# Notes on crystals that contain cobalt: mean nearest-neighbour distance and density

Calculations with SevenNet-0 in SevenNet give the mean nearest-neighbour distance and density of 8 crystals that contain cobalt. The table collects the results. The column for mean atomic mass is taken from the formula alone, not from the calculations.

| crystal | mean nearest-neighbour distance (Å) | density (g/cm³) | mean atomic mass (u) |
|---|---|---|---|
| Co3W (Cu3Au type) | 2.5470 | 12.8 | 90.2 |
| Nb3Co8Mo (P-4m2) | 2.4971 | 9.3 | 70.5 |
| Co9Mo (P-6m2) | 2.4907 | 9.0 | 62.6 |
| CrCo10W (Cm) | 2.4577 | 10.2 | 68.8 |
| CoNiSiGe (P2_1) | 2.3665 | 7.7 | 54.6 |
| Co2PtSi6 (P-3m1) | 2.3042 | 6.4 | 53.5 |
| CoCu2SiS4 (I-42m) | 2.2137 | 4.0 | 42.8 |
| ZnCo3F8 (P2/m) | 2.0584 | 4.5 | 32.8 |

The mean atomic mass and the mean nearest-neighbour distance tend to rise together. Where the mean atomic mass is higher, the mean nearest-neighbour distance is mostly larger too. Compare CrCo10W and Co9Mo. The mean atomic mass of CrCo10W is higher, at 68.8 u against 62.6 u. Yet its mean nearest-neighbour distance is smaller: 2.4577 Å against 2.4907 Å. Of all entries, Co3W has the largest mean nearest-neighbour distance (2.5470 Å). At the other end stands ZnCo3F8, with 2.0584 Å.